Calculated net spin moment per atom and volume per atom of crystals of space group Fd-3m

VASP 6.6.1 calculations with PBE give the net spin moment per atom and volume per atom listed here for 15 crystals of space group Fd-3m. The mean atomic mass follows directly from the composition and was not calculated.

| crystal | mean atomic mass (u) | net moment per atom (μB) | volume per atom (Å³) |
|---|---|---|---|
| Co | 58.93 | 1.730 | 11.5 |
| Li3Mn2Si | 26.46 | 1.013 | 15.6 |
| Co3Mo3C | 68.09 | 0.482 | 12.0 |
| Cu3O4 | 36.38 | 0.333 | 10.4 |
| V3Mn3C | 47.09 | 0.300 | 11.3 |
| Cr6Fe6B | 50.60 | 0.286 | 10.9 |
| Nb4Co2C | 71.64 | 0.278 | 14.3 |
| Ta3Fe2NiC | 103.61 | 0.244 | 13.0 |
| Nb3Co3C | 66.79 | 0.200 | 13.1 |
| Ni3O4 | 34.30 | 0.000 | 9.6 |
| Cr6Co6C | 52.12 | 0.000 | 10.6 |
| Co2W4C | 123.61 | 0.000 | 12.9 |
| Mg8Ni4C | 33.94 | 0.000 | 16.1 |
| Zr4Co2B | 70.51 | 0.000 | 17.0 |
| Ti3Ni3B | 47.21 | 0.000 | 12.8 |

In this table the volume per atom and the mean atomic mass show no clear relation. The volume per atom barely separates Ta3Fe2NiC from Ti3Ni3B (13.0 Å³, 12.8 Å³). The mean atomic mass does: 103.61 u for Ta3Fe2NiC, 47.21 u for Ti3Ni3B. The largest volume per atom belongs to Zr4Co2B (17.0 Å³), the smallest to Ni3O4 (9.6 Å³).